## Computed work function and net spin moment per atom, films with (001) faces

For 11 films with (001) faces, the work function and net spin moment per atom below were calculated with RPBE in GPAW 26.7.0. Structures: relaxed with PBEsol before the calculations reported here.

| crystal | crystal structure | film | work function (eV) | net moment per atom (μB) |
|---|---|---|---|---|
| Fe5B3P2(001) | – | 7 Å, P at the surface | 4.77 | 0.548 |
| CeTe(001) | rock salt | 6.2 Å | 3.08 | 0.581 |
| Al2Fe5B3(001) | – | 7 Å, Al at the surface | 3.88 | 0.631 |
| Ga2Fe5B3(001) | – | 7 Å, Ga at the surface | 4.05 | 0.666 |
| FeB(001) | – | 7 Å, B at the surface | 4.84 | 0.690 |
| Co3Ru2(001) | – | 9 Å, Ru at the surface | 4.91 | 0.914 |
| Co3Cu2(001) | – | 9 Å, Cu at the surface | 4.38 | 0.966 |
| Mn3Cd2S5(001) | – | 12 Å, Cd at the surface | 2.80 | 1.274 |
| CrF2(001) | P2_1/c | 11.8 Å | 4.22 | 1.333 |
| Co(001) | fcc | 3.5 Å | 3.19 | 1.856 |
| MnS(001) | – | 12 Å, Mn at the surface | 3.76 | 2.112 |

Of these, Co3Ru2(001) has the largest work function (4.91 eV) and Mn3Cd2S5(001) the smallest work function (2.80 eV). No clear link between work function and net spin moment per atom appears in these data.